Crystals of space group Pm that contain sulfur: band gaps

For 14 crystals of space group Pm that contain sulfur, the band gaps were calculated with WC. The calculations were run in GPAW, and the results are collected in the table. All structures had been relaxed beforehand, with PBEsol. The mean atomic mass is not a calculated result but follows from the formula.

| crystal | mean atomic mass (u) | band gap (eV) |
|---|---|---|
| Zn3Cd2HgS6 | 68 | 0.98 |
| MgZn2Hg2Te3S2 | 100 | 0.00 |
| Pb2SeSO6 | 62 | 2.82 |
| TaVS5 | 56 | 0.00 |
| ZnCd4HgS6 | 76 | 0.72 |
| Zn5HgS6 | 60 | 1.27 |
| Zn3CdSeS3 | 60 | 1.47 |
| Mg5ZnHg4Te6S4 | 94 | 0.00 |
| Zn3HgS4 | 66 | 1.09 |
| Zn6Te3Se2S | 80 | 0.92 |
| Cd5HgS6 | 80 | 0.66 |
| Mg3Zn3Hg4Te6S4 | 98 | 0.00 |
| Zn4CdHgS6 | 64 | 1.12 |
| Sn4Te3S | 111 | 0.00 |

Mean atomic mass and band gap tend to run in opposite directions: where the mean atomic mass is higher, the band gap is mostly smaller. An exception is found for Zn3Cd2HgS6 and TaVS5: the mean atomic mass of Zn3Cd2HgS6 is higher (68 u against 56 u), yet its band gap is larger (0.98 eV against 0.00 eV). The mean band gap is 1.74 eV for the 3 crystals that contain selenium and 0.53 eV for all others.